## The ionisation energy, mean nearest-neighbour distance and band gap of films with (11-20) faces that contain selenium

We calculated the ionisation energy, mean nearest-neighbour distance and band gap of 11 films with (11-20) faces that contain selenium with PBE, using VASP 6.6.1, and collect the results here.

| crystal | crystal structure | film | ionisation energy (eV) | mean nearest-neighbour distance (Å) | band gap (eV) |
|---|---|---|---|---|---|
| Be3Se2O(11-20) | – | 11 Å, O at the surface | 5.2 | 1.95 | 3.16 |
| Zn5Se2S3(11-20) | R3m | 3.9 Å | 6.0 | 2.29 | 2.78 |
| Y2SeO2(11-20) | P-3m1 | 3.8 Å | 4.9 | 2.26 | 2.33 |
| MgCd2SeS2(11-20) | P3m1 | 8.4 Å | 6.1 | 2.49 | 1.98 |
| MgPbTeSe(11-20) | R3m | 4.3 Å | 5.2 | 2.70 | 1.90 |
| HgCdSe2(11-20) | P3m1 | 4.4 Å | 5.7 | 2.60 | 1.71 |
| TlBiSe2(11-20) | R-3m | 4.3 Å | 4.9 | 2.82 | 1.62 |
| Cd5SeS4(11-20) | R3m | 8.5 Å | 5.9 | 2.52 | 1.60 |
| MgCd3Te2Se2(11-20) | P3m1 | 11.3 Å | 5.4 | 2.68 | 1.39 |
| Cd3Hg3Te2Se4(11-20) | – | 7 Å, Se at the surface | 5.5 | 2.72 | 0.77 |
| MnCdSe2(11-20) | R3m | 8.6 Å | 4.9 | 2.53 | 0.51 |

On the whole, a larger band gap goes with a smaller mean nearest-neighbour distance, but not in every case. The trend does not hold for TlBiSe2(11-20) and MnCdSe2(11-20). With 1.62 eV against 0.51 eV, TlBiSe2(11-20) has the larger band gap, and still its mean nearest-neighbour distance, at 2.82 Å, is larger than that of MnCdSe2(11-20), at 2.53 Å. The mean nearest-neighbour distance is largest for TlBiSe2(11-20), with 2.82 Å, and smallest for Be3Se2O(11-20), with 1.95 Å.